**Lattice parameter a and density of crystals of space group Pa-3 that contain tellurium**

Below are lattice parameter a and density for 10 crystals of space group Pa-3 that contain tellurium. They come from calculations with PBE, carried out in VASP 6.6.1. The mean atomic mass column comes from the formulas, not from the calculations.

```
crystal,mean atomic mass (u),a (Å),density (g/cm³)
PtTe2,150.09,6.6827,10.02
IrTe2,149.14,6.5406,10.62
PdTe2,120.54,6.6858,8.04
RhTe2,119.37,6.5279,8.55
FeTe2,103.68,6.2753,8.36
MnTe2,103.38,6.6842,6.90
CaTe2,98.43,7.6034,4.46
MgTe2,93.17,7.1049,5.18
BeTe2,88.07,6.5331,6.29
SnTe2O6,52.21,8.6493,4.82
```

SnTe2O6 has the largest lattice parameter a here, at 8.6493 Å, and FeTe2 the smallest, at 6.2753 Å. Crystals with a higher density tend to have a smaller lattice parameter a, though not in every case. IrTe2 and FeTe2 go against this tendency. IrTe2 has the higher density (10.62 g/cm³ against 8.36 g/cm³), yet its lattice parameter a is larger (6.5406 Å against 6.2753 Å). A further exception is PtTe2 compared with BeTe2. Although PtTe2 has a higher density (10.02 g/cm³ versus 6.29 g/cm³), its lattice parameter a of 6.6827 Å is larger than the 6.5331 Å found for BeTe2.

The densities are likely slightly too low, since PBE usually gives volumes slightly larger than measured.